## Volume per atom and Poisson's ratio of crystals that contain tin

For 8 crystals that contain tin, the volume per atom and Poisson's ratio were calculated with MACE-MPA-0 using MACE 0.3.16. The results are collected in the following table.

```
crystal       structure  volume per atom (Å³)  Poisson's ratio
SiSn2N4          spinel                  11.6             0.24
Sn8Pb2Te8SeS       Cmmm                  31.9             0.28
AlAgSnTe4           I-4                  34.7             0.28
HfSiSn2O8           P-1                  10.4             0.29
GeSnPb3C3          Pmm2                  20.7             0.31
Li8Cd4Pd3Sn       Pm-3m                  16.4             0.36
LiAg2Sn           Pm-3m                  18.6             0.37
Mn3Au3Sn2          Amm2                  18.1             0.41
```

The crystals Mn3Au3Sn2 and SiSn2N4 mark the two ends of the range in Poisson's ratio, with 0.41 and 0.24, respectively. The Poisson's ratio and the volume per atom do not appear to be related in any systematic way for these crystals.